Table of formation energy and volume per atom for crystals that contain tellurium

The formation energy and volume per atom of 7 crystals that contain tellurium were calculated with PBEsol, using VASP 6.6.1, and are collected in the table. The mean atomic mass is fixed by the formula and is not an output of the calculations.

<table>
<tr><th>crystal</th><th>formation energy (eV/atom)</th><th>volume per atom (Å³)</th><th>mean atomic mass (u)</th></tr>
<tr><td>TaWTe4 (Pmn2_1)</td><td>−0.24</td><td>25.2</td><td>145.86</td></tr>
<tr><td>ZnPb2TeSe2 (Immm)</td><td>−0.36</td><td>26.3</td><td>127.55</td></tr>
<tr><td>Zn3CdTe2Se2 (P3m1)</td><td>−0.46</td><td>26.6</td><td>90.21</td></tr>
<tr><td>ZnCd3Te2SeS (Cm)</td><td>−0.47</td><td>28.6</td><td>96.11</td></tr>
<tr><td>ZrTeS5 (Amm2)</td><td>−0.40</td><td>29.2</td><td>54.16</td></tr>
<tr><td>In5AgTe8 (C2)</td><td>−0.26</td><td>34.2</td><td>121.63</td></tr>
<tr><td>Cd2HgTe3 (I-4m2)</td><td>−0.30</td><td>34.4</td><td>134.70</td></tr>
</table>

Where the mean atomic mass is higher, the formation energy is mostly higher too. Compare ZnCd3Te2SeS with ZrTeS5: the mean atomic mass is 96.11 u and 54.16 u respectively, so ZnCd3Te2SeS has the higher mean atomic mass, yet its formation energy is lower (−0.47 eV/atom against −0.40 eV/atom).